The following table summarizes the volume per atom and elastic constant C12 calculated for 9 crystals that contain indium, where every calculation used r2SCAN+D3(BJ)-ATM in the unnamed code.

| crystal | volume per atom (Å³) | C12 (GPa) |
|---|---|---|
| Ga3InTe2Se2 (P3m1) | 28.83 | 21 |
| In4TeSeS2 (P3m1) | 29.58 | 23 |
| Al2InSbP2 (P3m1) | 24.74 | 44 |
| InAs (zinc blende) | 28.16 | 47 |
| In4SbP3 (P-43m) | 27.63 | 49 |
| InBPN (P3m1) | 13.77 | 71 |
| In4SbN3 (P-43m) | 19.42 | 85 |
| ScInN2 (P3m1) | 14.82 | 129 |
| ScInO3 (R3c) | 12.15 | 161 |

The elastic constant C12 ranges from 21 GPa for Ga3InTe2Se2 to 161 GPa for ScInO3. The volume per atom tends to decrease as the elastic constant C12 increases, so that crystals whose elastic constant C12 is higher mostly show a smaller volume per atom. This trend does not hold for every pair, however. Of In4TeSeS2 and Ga3InTe2Se2, In4TeSeS2 has the higher elastic constant C12 (23 GPa against 21 GPa), yet its volume per atom (29.58 Å³) is larger than that of Ga3InTe2Se2 (28.83 Å³).